### Calculated densities of states near the Fermi level of crystals of two elements

The following table gives 17 crystals of two elements together with their densities of states near the Fermi level, as obtained from LDA calculations run in VASP 6.6.1. The structures themselves come from an earlier relaxation with PBEsol, not from the method used for the properties. The column with the mean atomic mass follows from the formula alone, not from the calculations.

| crystal | DOS within 0.2 eV of the Fermi level (states/eV per atom) | mean atomic mass (u) |
|---|---|---|
| Na3In (I4/mmm) | 0.5 | 45.95 |
| Cr3B2 (P4/mbm) | 0.8 | 35.52 |
| LiTi2 (P6_3/mmc) | 1.9 | 34.22 |
| Si2C (P-3m1) | 0.2 | 22.73 |
| Ta3Au (Pm-3n) | 1.4 | 184.95 |
| CaSb2 (Cmcm) | 0.3 | 94.53 |
| Al3Ru2 (I4/mmm) | 0.3 | 56.62 |
| Nb2Se5 (P2/m) | 0.7 | 82.95 |
| NiCu (P4/mmm) | 1.4 | 61.12 |
| AlRu7 (I4/mmm) | 1.1 | 91.81 |
| Cu2Ag (Immm) | 0.3 | 78.32 |
| CuAu (P4/mmm) | 0.3 | 130.26 |
| Cu2Ru (Immm) | 1.0 | 76.05 |
| Ti3Ag (P6_3/mmc) | 1.7 | 62.87 |
| NiSi (P2_13) | 0.3 | 43.39 |
| Nb2N (P-31m) | 0.4 | 66.61 |
| Zr2Fe (I4/mcm) | 1.0 | 79.43 |

We looked for a connection between mean atomic mass and density of states near the Fermi level in these data but found none that is clear. A similar mean atomic mass does not guarantee a similar density of states near the Fermi level. Cu2Ag has 78.32 u and Zr2Fe has 79.43 u, yet their density of states near the Fermi level values are 0.3 states/eV per atom and 1.0 states/eV per atom.